The table lists 8 films that contain ruthenium with their mean nearest-neighbour distance and surface energy, calculated with PET-OMat-S in UPET.

```
crystal          crystal structure    film  mean nearest-neighbour distance (Å)  surface energy (J/m²)
PtRu(11-20)                WC type   6.9 Å                                 2.61                  2.316
Al4CuRu(11-20)                R-3m   4.1 Å                                 2.46                  1.284
IrRuSi4(11-20)                R-3m   7.6 Å                                 2.41                  1.272
SrHfRu2Ge2(100)             Pmn2_1   4.4 Å                                 2.55                  0.901
AlRu2Mo(110)               Heusler   4.3 Å                                 2.52                  2.161
VRu(110)                 CsCl type  12.6 Å                                 2.54                  2.179
Y3Ru(010)                     Pnma   4.5 Å                                 2.72                  0.840
IrRu(10-10)                  P-3m1   4.7 Å                                 2.61                  2.645
```

Of all entries, the surface energy is highest for IrRu(10-10), at 2.645 J/m², and lowest for Y3Ru(010), at 0.840 J/m². In this set, the mean nearest-neighbour distance and the surface energy appear unrelated. SrHfRu2Ge2(100) (mean nearest-neighbour distance 2.55 Å, surface energy 0.901 J/m²) and VRu(110) (mean nearest-neighbour distance 2.54 Å, surface energy 2.179 J/m²) match in the one property but not in the other.